# Crystals of space group I4mm: formation energy, net spin moment per atom and density of states near the Fermi level

We report here the formation energy, net spin moment per atom and density of states near the Fermi level of 10 crystals of space group I4mm, each calculated with PBEsol in the unnamed code.

```
crystal    formation energy (eV/atom)  net moment per atom (μB)  DOS within 0.2 eV of the Fermi level (states/eV per atom)
LuVCd                            0.25                     1.119                                                       1.00
HfTi3CrN5                       −1.61                     0.235                                                       0.36
CoNiCu                           0.06                     0.732                                                       0.87
Ti3CrMoN5                       −1.32                     0.212                                                       0.43
Fe2CoNi2                         0.06                     1.645                                                       1.04
Fe2CoPd2                         0.02                     1.631                                                       0.80
Mn2Fe2Co                         0.08                     1.878                                                       1.02
FeCoNi                           0.01                     1.589                                                       1.13
Fe2CoPt2                        −0.11                     1.628                                                       0.79
TaVSe5                          −0.17                     0.014                                                       0.66
```

The density of states near the Fermi level ranges from 0.36 states/eV per atom for HfTi3CrN5 to 1.13 states/eV per atom for FeCoNi. Crystals with a higher formation energy tend to have a higher density of states near the Fermi level as well.

For LuVCd and FeCoNi, the trend does not hold: the formation energy is 0.25 eV/atom for LuVCd and 0.01 eV/atom for FeCoNi, whereas the density of states near the Fermi level is 1.00 states/eV per atom and 1.13 states/eV per atom, respectively, so the density of states near the Fermi level of LuVCd is lower. A steady fall of the density of states near the Fermi level is seen when one element is replaced by the next heavier one of its group: Fe2CoNi2 1.04 states/eV per atom, Fe2CoPd2 0.80 states/eV per atom, Fe2CoPt2 0.79 states/eV per atom. The 6 crystals that contain cobalt have a mean density of states near the Fermi level of 0.94 states/eV per atom, compared with 0.61 states/eV per atom for the rest.